**Computed maximum atomic spin moment, lattice parameter a and degree of spin polarisation near the Fermi level for a set of crystals with the Heusler structure**

Using PBEsol as implemented in GPAW, we computed the maximum atomic spin moment, lattice parameter a and degree of spin polarisation near the Fermi level of 9 crystals with the Heusler structure, and the table shows them side by side.

| crystal | max. spin moment of an atom (μB) | a (Å) | degree of spin polarisation (%) |
|---|---|---|---|
| Co2ReSi | 1.0 | 5.7296 | 47.7 |
| AlNi2Ru | 0.6 | 5.7749 | 48.6 |
| Co2PdGe | 1.2 | 5.8153 | 58.0 |
| VFe2Sn | 0.6 | 5.9122 | 74.6 |
| VCo2Pb | 1.0 | 6.0384 | 63.6 |
| FePd2Rh | 3.1 | 6.0792 | 5.5 |
| MnRh2Sn | 3.6 | 6.2186 | 2.0 |
| AgPd2Ru | 1.8 | 6.2329 | 35.6 |
| MnAg2Si | 3.7 | 6.2787 | 26.9 |

As a rule, though not without exceptions, the maximum atomic spin moment is larger where the lattice parameter a is larger. The rule does not hold for every pair. VFe2Sn has a larger lattice parameter a than Co2ReSi (5.9122 Å against 5.7296 Å), yet a smaller maximum atomic spin moment (0.6 μB against 1.0 μB). The 3 crystals that contain cobalt have a mean lattice parameter a of 5.8611 Å, against 6.0827 Å for the rest.